This table records the density and maximum zone-centre phonon frequency without LO shift obtained for 13 crystals of space group R-3m. All values were calculated with PBEsol in GPAW 26.7.0.

```
crystal   density (g/cm³)  max. phonon at Γ, no LO shift (cm⁻¹)
CsNaH2                3.1                                792.51
MgZnO2                5.3                                535.14
Si3Sn                 3.4                                502.52
Li4PCl                1.4                                480.20
CsLuF4                6.1                                470.69
RbIF2                 4.3                                444.71
KBiF4                 5.3                                421.65
K3Cu3Sb2              4.2                                253.87
PbSnS2                6.6                                227.52
Sn2SeS                5.8                                181.58
ZnPbSe2               7.8                                163.04
GeSnTe2               6.6                                142.88
CdPbTe2               8.0                                113.86
```

Maximum zone-centre phonon frequency without LO shift and density tended to move in opposite directions: where the maximum zone-centre phonon frequency without LO shift was higher, the density was mostly lower. CsLuF4 and K3Cu3Sb2 did not follow this tendency. CsLuF4 had the higher maximum zone-centre phonon frequency without LO shift of the two (470.69 cm⁻¹ against 253.87 cm⁻¹), but its density of 6.1 g/cm³ was higher than the 4.2 g/cm³ of K3Cu3Sb2. The 3 crystals that contain lead had a mean density of 7.5 g/cm³, the others one of 4.5 g/cm³.